For 11 crystals of three elements, density and volume per atom were calculated with MACE-MPA-0 in MACE 0.3.16 and are tabulated below.

```
crystal	structure	density (g/cm³)	volume per atom (Å³)
VZnF5	C2/c	3.78	13.3
ZrHf7N8	P-6m2	12.84	11.7
TiGeO4	Cmmm	5.00	10.2
Si3Ge4Sn	I-42m	4.41	23.2
Zr2HfS6	I4/mmm	5.01	20.4
Rb2WCl6	Fm-3m	3.45	30.4
Mg2Pt3O8	R-3m	8.09	12.0
TaSO	Cmmm	8.19	15.5
ZnBeSe2	P-4m2	4.71	20.5
LaY3O6	Pm	5.70	14.6
K4SeS4	P-43m	2.11	31.8
```

K4SeS4 has the largest volume per atom (31.8 Å³), TiGeO4 the smallest (10.2 Å³). A higher density tends to go with a smaller volume per atom. The trend does not hold for TaSO and TiGeO4: with a higher density (8.19 g/cm³ against 5.00 g/cm³), TaSO has a larger volume per atom (15.5 Å³ against 10.2 Å³). The higher density of TaSO relative to TiGeO4, despite more volume per atom, follows from its heavier atoms: a mean atomic mass of 76.34 u against 30.75 u. The trend also fails for Zr2HfS6 versus VZnF5, where the higher density of Zr2HfS6 (5.01 g/cm³ vs. 3.78 g/cm³) is accompanied by a larger volume per atom (20.4 Å³ vs. 13.3 Å³). Although Zr2HfS6 has the larger volume per atom, it is the denser of the two. Its atoms are heavier on average, 61.48 u against 30.19 u for VZnF5. The 4 crystals that contain oxygen have a mean volume per atom of 13.1 Å³, against 21.6 Å³ for the rest. Despite similar densities, 5.00 g/cm³ and 5.01 g/cm³, the volume per atom of TiGeO4 (10.2 Å³) differs clearly from that of Zr2HfS6 (20.4 Å³).